### Table of density and volume per atom for crystals of space group C2/m

I calculated the density and volume per atom of 14 crystals of space group C2/m with PBEsol in VASP, and the table below lists the results.

| crystal | density (g/cm³) | volume per atom (Å³) |
|---|---|---|
| RbAuCl3 | 4.540 | 28.439 |
| Sn2Pb3Se5 | 7.555 | 27.558 |
| BiSbSe3 | 7.008 | 26.899 |
| PdPtTe4 | 9.339 | 24.061 |
| Na2Ag4S3 | 5.397 | 19.609 |
| Hf5P5O2 | 9.310 | 16.042 |
| La4SiO8 | 5.669 | 16.036 |
| TiFe2BiO6 | 6.423 | 12.009 |
| ZrHf3N4 | 12.384 | 11.443 |
| Hf2TaW2C5 | 14.465 | 11.086 |
| Co4Ni | 9.439 | 10.359 |
| V3RuO8 | 5.433 | 9.727 |
| Al4SiO8 | 3.518 | 9.586 |
| Mg4Zn3O7 | 5.051 | 9.520 |

As far as I can tell, the volume per atom and the density vary independently in this table. Density equals mean atomic mass over volume per atom. In u and Å³ this ratio times 1.6605 is the density in g/cm³. The volume per atom ranges from 9.520 Å³ for Mg4Zn3O7 to 28.439 Å³ for RbAuCl3.